Here you find calculated work function and density of states near the Fermi level for 9 single layers. The method is r2SCAN, and the program is GPAW 26.7.0. We did not relax the structures with the same method. The relaxation was done before, with PBE.

| crystal | work function (eV) | DOS within 0.2 eV of the Fermi level (states/eV per atom) |
|---|---|---|
| NbWSe4 | 5.692 | 0.55 |
| ZrHfBi2Br2 | 4.373 | 0.47 |
| VSe2 | 5.150 | 0.44 |
| W4Te7S | 4.483 | 0.14 |
| ReTe2 | 4.033 | 0.60 |
| FeS | 4.949 | 0.46 |
| TaNbSe2S2 | 5.853 | 0.63 |
| GaSbTe3 | 5.144 | 0.38 |
| WTe2 | 4.581 | 0.13 |

TaNbSe2S2 has the largest work function in the table, with 5.853 eV. ReTe2 has the smallest work function, with 4.033 eV. Work function and density of states near the Fermi level seem unrelated in this set of crystals. Neither follows the other in a clear way.